Calculations with PBE, carried out in VASP, gave the maximum zone-centre phonon frequency without LO shift, volume per atom and minimum direct gap of 14 crystals that contain potassium shown in the table. Unlike the other columns, the mean atomic mass was derived from the chemical formula rather than from the calculations.

```json
[
  {"crystal": "KI", "structure": "rock salt", "max. phonon at Γ, no LO shift (cm⁻¹)": 88, "volume per atom (Å³)": 46.4, "mean atomic mass (u)": 83, "minimum direct gap (eV)": 3.8},
  {"crystal": "KLaTeS", "structure": "R3m", "max. phonon at Γ, no LO shift (cm⁻¹)": 197, "volume per atom (Å³)": 34.2, "mean atomic mass (u)": 84, "minimum direct gap (eV)": 2.2},
  {"crystal": "K2PtBr4", "structure": "P4/mmm", "max. phonon at Γ, no LO shift (cm⁻¹)": 220, "volume per atom (Å³)": 36.0, "mean atomic mass (u)": 85, "minimum direct gap (eV)": 1.5},
  {"crystal": "K2TiHgTe4", "structure": "I-42m", "max. phonon at Γ, no LO shift (cm⁻¹)": 254, "volume per atom (Å³)": 34.6, "mean atomic mass (u)": 105, "minimum direct gap (eV)": 1.2},
  {"crystal": "KMgAs", "structure": "P4/nmm", "max. phonon at Γ, no LO shift (cm⁻¹)": 289, "volume per atom (Å³)": 27.5, "mean atomic mass (u)": 46, "minimum direct gap (eV)": 1.2},
  {"crystal": "CsKPtBr3Cl3", "structure": "R3m", "max. phonon at Γ, no LO shift (cm⁻¹)": 303, "volume per atom (Å³)": 33.1, "mean atomic mass (u)": 79, "minimum direct gap (eV)": 1.7},
  {"crystal": "KSn3P3", "structure": "Pnma", "max. phonon at Γ, no LO shift (cm⁻¹)": 317, "volume per atom (Å³)": 29.5, "mean atomic mass (u)": 70, "minimum direct gap (eV)": 1.1},
  {"crystal": "KLi6BiO6", "structure": "R-3m", "max. phonon at Γ, no LO shift (cm⁻¹)": 550, "volume per atom (Å³)": 11.0, "mean atomic mass (u)": 28, "minimum direct gap (eV)": 1.5},
  {"crystal": "RbKH2", "structure": "P4/mmm", "max. phonon at Γ, no LO shift (cm⁻¹)": 623, "volume per atom (Å³)": 25.5, "mean atomic mass (u)": 32, "minimum direct gap (eV)": 2.9},
  {"crystal": "KTi2BiO6", "structure": "P4/mmm", "max. phonon at Γ, no LO shift (cm⁻¹)": 712, "volume per atom (Å³)": 12.2, "mean atomic mass (u)": 44, "minimum direct gap (eV)": 2.2},
  {"crystal": "KScSn2O6", "structure": "P4/mmm", "max. phonon at Γ, no LO shift (cm⁻¹)": 791, "volume per atom (Å³)": 13.2, "mean atomic mass (u)": 42, "minimum direct gap (eV)": 1.9},
  {"crystal": "KTcO4", "structure": "I4_1/a", "max. phonon at Γ, no LO shift (cm⁻¹)": 902, "volume per atom (Å³)": 18.1, "mean atomic mass (u)": 33, "minimum direct gap (eV)": 3.5},
  {"crystal": "K3Cr2CuO8", "structure": "P-3m1", "max. phonon at Γ, no LO shift (cm⁻¹)": 948, "volume per atom (Å³)": 15.3, "mean atomic mass (u)": 29, "minimum direct gap (eV)": 1.2},
  {"crystal": "KSbN2O8", "structure": "R-3", "max. phonon at Γ, no LO shift (cm⁻¹)": 1331, "volume per atom (Å³)": 12.4, "mean atomic mass (u)": 26, "minimum direct gap (eV)": 2.3}
]
```

The mean atomic mass tended to be lower where the maximum zone-centre phonon frequency without LO shift was higher, with some exceptions. For K2TiHgTe4 and KI, the relation was reversed: K2TiHgTe4 had the higher maximum zone-centre phonon frequency without LO shift (254 cm⁻¹, compared with 88 cm⁻¹), yet its mean atomic mass (105 u) was higher than that of KI (83 u). Volumes from PBE tend to be slightly larger than measured ones, which makes the densities slightly too low.